**Point defects in crystals that contain nitrogen compared by change in volume per atom, density of states near the Fermi level, distance to the site's neighbours and substitution energy**

Here we collect 12 point defects in crystals that contain nitrogen and list their change in volume per atom, density of states near the Fermi level, distance to the site's neighbours and substitution energy. All values were calculated with r2SCAN, using VASP.

| crystal | crystal structure | defect | change in volume (%) | DOS within 0.4 eV of the Fermi level (states/eV per atom) | mean distance to neighbours (Å) | substitution energy (eV) |
|---|---|---|---|---|---|---|
| NbN | NiAs type | O-doped, cell of 36 atoms | 0.00 | 0.32 | 2.274 | -1.65 |
| ZrHfCN | R3m | Sn-doped, cell of 28 atoms | 0.34 | 0.24 | 2.328 | 6.12 |
| Zr3HfN4 | Pm-3m | Ta-doped, cell of 32 atoms | -0.48 | 0.30 | 2.312 | 1.93 |
| Hf2CN | R-3m | O-doped, cell of 28 atoms | 0.12 | 0.22 | 2.358 | -1.46 |
| Zr2TaNb5N5 | Pmm2 | Sn-doped, cell of 26 atoms | 1.65 | 0.54 | 2.335 | 3.98 |
| ZrN | rock salt | F-doped, cell of 32 atoms | 1.22 | 0.32 | 2.490 | 0.28 |
| WN | P6_3mc | V-doped, cell of 32 atoms | -0.84 | 0.39 | 2.145 | -2.09 |
| HfTi3C3N | R3m | Bi-doped, cell of 32 atoms | 2.65 | 0.16 | 2.383 | 8.47 |
| HfN | rock salt | Ni-doped, cell of 32 atoms | 0.04 | 0.28 | 2.283 | 2.98 |
| HfTiN2 | P4/mmm | Nb-doped, cell of 32 atoms | -0.45 | 0.39 | 2.221 | 1.41 |
| Hf4CN3 | Pm-3m | Ti-doped, cell of 32 atoms | -0.74 | 0.28 | 2.267 | 0.27 |
| Ga3PN2 | P3m1 | Si-doped, cell of 36 atoms | 0.07 | 0.10 | 1.764 | 0.01 |

As a rule, the crystals with a larger distance to the site's neighbours also have a larger change in volume per atom, though the rule is not strict. Ta-doped Zr3HfN4 and Si-doped Ga3PN2 run against this: Ta-doped Zr3HfN4 has the larger distance to the site's neighbours (2.312 Å against 1.764 Å), yet its change in volume per atom is smaller (-0.48 % against 0.07 %). With 2.358 Å and 2.335 Å, O-doped Hf2CN and Sn-doped Zr2TaNb5N5 are almost equal in distance to the site's neighbours, yet the change in volume per atom is 0.12 % for O-doped Hf2CN and 1.65 % for Sn-doped Zr2TaNb5N5. The defects are neutral, and their energies are for atoms exchanged with the pure elements.